Point defects in crystals that contain nitrogen: maximum gap near the Fermi level and maximum atomic spin moment

Below are 7 point defects in crystals that contain nitrogen. For each one, the table gives maximum gap near the Fermi level and maximum atomic spin moment. The values come from r2SCANh calculations in VASP 6.6.1. These calculations start from structures relaxed with PBE.

```
crystal	crystal structure	defect	max. gap near the Fermi level (eV)	max. spin moment of an atom (μB)
Zr3N4	Fd-3m	Zr vacancy (6-fold site), cell of 27 atoms	0.64	0.32
GaIn3N4	P3m1	In vacancy (site 2 of 3), cell of 31 atoms	0.88	0.58
ScAlN2	P-4m2	Sc vacancy, cell of 31 atoms	1.33	0.48
Si3Ge3N8	R3	Ge vacancy, cell of 27 atoms	1.84	0.59
MgSiN2	Pna2_1	12.5% O	2.15	0.24
Al2GaN3	P3m1	S-doped, cell of 48 atoms	2.41	0.05
AlB5N6	P31m	B vacancy (site 2 of 2), cell of 35 atoms	4.10	0.54
```

In this table, maximum gap near the Fermi level and maximum atomic spin moment show no clear relation. The maximum atomic spin moment ranges from 0.05 μB for S-doped Al2GaN3 to 0.59 μB for the Ge vacancy in Si3Ge3N8.